Crystals with the cubic Laves structure: shear modulus, linear thermal expansion coefficient at 300 K and lattice parameter a

PBEsol calculations in Quantum ESPRESSO 7.5 gave the shear modulus, linear thermal expansion coefficient at 300 K and lattice parameter a listed here for 14 crystals with the cubic Laves structure.

| crystal | shear modulus (GPa) | linear thermal expansion at 300 K (×10⁻⁶/K) | a (Å) |
|---|---|---|---|
| ZrW2 | 90 | 4.5 | 7.58 |
| ZrMo2 | 60 | 5.0 | 7.53 |
| HfMo2 | 70 | 5.1 | 7.49 |
| TaV2 | 41 | 6.4 | 7.05 |
| YRh2 | 73 | 8.5 | 7.45 |
| BaPt2 | 50 | 11.2 | 7.90 |
| YAl2 | 64 | 11.3 | 7.80 |
| LaAl2 | 49 | 11.5 | 8.06 |
| SrPd2 | 39 | 12.6 | 7.78 |
| SrIr2 | 58 | 12.9 | 7.64 |
| MgCu2 | 51 | 14.8 | 6.92 |
| CaAl2 | 45 | 15.7 | 7.94 |
| SrAl2 | 40 | 17.6 | 8.19 |
| NaAg2 | 28 | 19.5 | 7.86 |

ZrW2 has the highest shear modulus in the table, 90 GPa, and NaAg2 the lowest, 28 GPa. Broadly, shear modulus and linear thermal expansion coefficient at 300 K run opposite, so a higher shear modulus usually means a smaller linear thermal expansion coefficient at 300 K. Compare SrIr2 and TaV2: the shear modulus is 58 GPa against 41 GPa, so higher for SrIr2, but the linear thermal expansion coefficient at 300 K of SrIr2, 12.9 ×10⁻⁶/K, is larger than the 6.4 ×10⁻⁶/K of TaV2.